For each of 18 crystals that contain lead, the table gives the band gap and mean nearest-neighbour distance as calculated with SCAN+rVV10 in VASP 6.6.1.

| crystal | band gap (eV) | mean nearest-neighbour distance (Å) |
|---|---|---|
| HfPb3O8 (Immm) | 0.34 | 2.100 |
| SrPbO2 (Pmc2_1) | 1.53 | 2.389 |
| PbO2 (rutile) | 0.00 | 2.157 |
| CdPbSe2 (P4/mmm) | 0.00 | 2.956 |
| AlPbP (P3m1) | 0.00 | 2.483 |
| PbO (Pbcm) | 2.18 | 2.236 |
| PbS (rock salt) | 0.55 | 2.966 |
| PbF3 (Fm-3m) | 2.24 | 2.119 |
| CoPb2 (I4/mcm) | 0.00 | 2.812 |
| SiSnPb2P4 (I-4) | 0.20 | 2.443 |
| CdPbAs2 (I-42d) | 0.00 | 2.654 |
| Pb2SeS (R-3m) | 0.52 | 2.998 |
| TiTaPb2O6 (P4/mmm) | 0.00 | 2.135 |
| PbTe (rock salt) | 0.84 | 3.234 |
| Hf3PbO8 (Immm) | 1.84 | 2.074 |
| Ba4PbO5 (I4/m) | 2.49 | 2.695 |
| PbSe2 (Pbcn) | 0.20 | 2.610 |
| PbS2 (I4/mcm) | 0.19 | 2.404 |

Across the table, the band gap and the mean nearest-neighbour distance vary without a clear pattern between them.